This table gives the formation energy and maximum atomic spin moment of 10 crystals that contain nickel. All values were calculated with PBEsol using Quantum ESPRESSO 7.5. I should add that these results say nothing about whether each crystal can actually be made. Some have not been made and exist only on paper.

```
crystal,formation energy (eV/atom),max. spin moment of an atom (μB)
NiCu (Fdd2),0.0443,0.2
CdNi2O4 (I4_1/a),-0.8940,0.7
GaNiO3 (R-3),-1.2940,0.7
NiPd3 (Cu3Au type),0.0351,0.8
Fe7Ni (P-6m2),0.0267,1.2
CoNiCu (Imm2),0.0892,1.7
MnCoNi2B2 (Cm),-0.2839,2.1
Fe2Co2Ni (R3m),0.0468,2.5
Fe2CoNi4Pt (Pmm2),-0.1089,2.9
Mn2NiSe2S (P3m1),-0.3111,3.7
```

In this set, the formation energy is highest for CoNiCu and lowest for GaNiO3. The formation energy and the maximum atomic spin moment do not appear to be related in any clear way here.